We calculated the volume per atom and density of states near the Fermi level of 7 crystals that contain nitrogen using PBE as implemented in Quantum ESPRESSO, and the results are collected in the following table. The column of mean atomic masses is derived from the formulas and is not a result of the calculations.

<table>
<tr><th>crystal</th><th>structure</th><th>mean atomic mass (u)</th><th>volume per atom (Å³)</th><th>DOS within 0.2 eV of the Fermi level (states/eV per atom)</th></tr>
<tr><td>Hf3TaN4</td><td>R-3m</td><td>97</td><td>11.46</td><td>0.35</td></tr>
<tr><td>Sc2CrSiN4</td><td>P-6m2</td><td>28</td><td>11.44</td><td>0.35</td></tr>
<tr><td>AlRuN</td><td>P4/nmm</td><td>47</td><td>13.53</td><td>0.37</td></tr>
<tr><td>Ti2Nb2CN</td><td>Pm</td><td>51</td><td>13.32</td><td>0.48</td></tr>
<tr><td>HfMo2N3</td><td>P-3m1</td><td>69</td><td>10.67</td><td>0.52</td></tr>
<tr><td>TiWN2</td><td>P4/mmm</td><td>65</td><td>9.92</td><td>0.56</td></tr>
<tr><td>V4CN3</td><td>Cmmm</td><td>32</td><td>8.80</td><td>0.77</td></tr>
</table>

The largest volume per atom in the table is found for AlRuN, at 13.53 Å³, and the smallest for V4CN3, at 8.80 Å³. A smaller volume per atom is mostly found in crystals whose density of states near the Fermi level is higher. This trend does not hold for every pair, however. Of Ti2Nb2CN and Sc2CrSiN4, Ti2Nb2CN has the higher density of states near the Fermi level (0.48 states/eV per atom against 0.35 states/eV per atom), yet its volume per atom (13.32 Å³) is larger than that of Sc2CrSiN4 (11.44 Å³).